**Computed maximum shift of a host atom, outward shift of the neighbours, defect formation energy and density of states near the Fermi level of selected point defects in crystals that contain niobium**

We computed the maximum shift of a host atom, outward shift of the neighbours, defect formation energy and density of states near the Fermi level of 8 point defects in crystals that contain niobium with r2SCAN in the unnamed code. The values are listed below.

```
crystal      crystal structure                                              defect  max. shift of a host atom (Å)  mean outward shift of neighbours (Å)  defect formation energy (eV)  DOS within 0.4 eV of the Fermi level (states/eV per atom)
NbMo                      Cmmm                 Nb-on-Mo antisite, cell of 32 atoms                            0.0                                 0.029                         0.255                                                       0.69
Hf2Ta3Nb3C8                 Cm   Hf-on-Nb antisite (site 1 of 3), cell of 32 atoms                            0.0                                 0.021                        -0.918                                                       0.28
Nb3Ag                     P2/m   Ag-on-Nb antisite (site 1 of 2), cell of 32 atoms                            0.1                                 0.017                         0.265                                                       0.80
Nb2AlC                P6_3/mmc                         C vacancy, cell of 31 atoms                            0.0                                 0.010                         2.647                                                       0.39
Nb2W3                     Fmmm           W vacancy (8-fold site), cell of 34 atoms                            0.1                                -0.044                         4.163                                                       0.62
Ta7Nb9                   Pm-3m          Ta vacancy (site 1 of 3), cell of 31 atoms                            0.2                                -0.183                         2.453                                                       1.16
NbSiC2                  P6_3mc                  C-on-Si antisite, cell of 32 atoms                            0.4                                -0.208                         4.583                                                       0.36
HfNbW2O8                  P2/m  O vacancy (next to 2 Nb and 1 W), cell of 23 atoms                            0.5                                -0.361                         5.570                                                       0.30
```

Looking down the table, one sees that the outward shift of the neighbours mostly runs opposite to the maximum shift of a host atom: crystals with a larger maximum shift of a host atom usually have a smaller outward shift of the neighbours. The Ag-on-Nb antisite in Nb3Ag is an exception to this trend: its maximum shift of a host atom is larger than that of the C vacancy in Nb2AlC (0.1 Å against 0.0 Å), yet its outward shift of the neighbours is larger (0.017 Å against 0.010 Å).